# Computed values: band gaps of crystals of space group P6_3/mmc

Below you will find 10 crystals of space group P6_3/mmc. Their band gaps were calculated with HSE06@PBE, and GPAW was the program used. The structures used here were relaxed beforehand with a different method, PBEsol. Unlike the other columns, the mean atomic mass comes from the formula alone, not from the calculations.

\begin{tabular}{lrr}
\hline
crystal & band gap (eV) & mean atomic mass (u) \\
\hline
AlAgO2 & 2.8 & 41.7 \\
Zn2Al2O5 & 4.0 & 29.4 \\
BaLiSb & 1.1 & 88.7 \\
Hf2SN2 & 1.9 & 83.4 \\
SiO2 & 7.2 & 20.0 \\
SnO2 & 3.4 & 50.2 \\
YAgO2 & 4.0 & 57.2 \\
CaTe & 2.8 & 83.8 \\
Rb3Sb & 0.7 & 94.5 \\
LiInC & 0.9 & 44.6 \\
\hline
\end{tabular}

A quick scan shows that the band gap ranges from 0.7 eV for Rb3Sb up to 7.2 eV for SiO2. One trend stands out: when the mean atomic mass is higher, the band gap is in most cases smaller.

Exceptions do occur, such as CaTe compared with LiInC. With 83.8 u against 44.6 u, CaTe has the higher mean atomic mass, but its band gap (2.8 eV) is larger than that of LiInC (0.9 eV). The 5 crystals that contain oxygen have a mean band gap of 4.3 eV. For the others, the mean is 1.5 eV.